### Mean nearest-neighbour distance and density across crystals that contain antimony

The table below collects the mean nearest-neighbour distance and density for 7 crystals that contain antimony, computed with PBE+D3(BJ) in VASP. Mean atomic mass is different: there is no calculation behind it, just the chemical formula.

<table>
<tr><th>crystal</th><th>mean atomic mass (u)</th><th>mean nearest-neighbour distance (Å)</th><th>density (g/cm³)</th></tr>
<tr><td>Bi5SbS6 (P3m1)</td><td>113</td><td>2.8188</td><td>7.141</td></tr>
<tr><td>InSbTe2S (R3m)</td><td>105</td><td>2.8558</td><td>6.162</td></tr>
<tr><td>Sb2SeS2 (Pnma)</td><td>77</td><td>2.5751</td><td>5.273</td></tr>
<tr><td>SnBiSbS4 (I-4m2)</td><td>83</td><td>2.7546</td><td>5.543</td></tr>
<tr><td>Bi2Sb4Te7Se2 (C2/m)</td><td>130</td><td>3.0090</td><td>6.983</td></tr>
<tr><td>ScNbSb2Cl2 (P-6m2)</td><td>75</td><td>2.7938</td><td>5.644</td></tr>
<tr><td>ScIn2Sb2As (P-6m2)</td><td>99</td><td>2.7164</td><td>4.952</td></tr>
</table>

Nothing in the table has a mean nearest-neighbour distance above that of Bi2Sb4Te7Se2, 3.0090 Å, or below that of Sb2SeS2, 2.5751 Å. Most of the time, the crystal with the higher density is also the one with the larger mean nearest-neighbour distance. Not every pair fits. With 7.141 g/cm³, Bi5SbS6 has a higher density than InSbTe2S (6.162 g/cm³), and still its mean nearest-neighbour distance of 2.8188 Å is smaller than that of InSbTe2S, 2.8558 Å.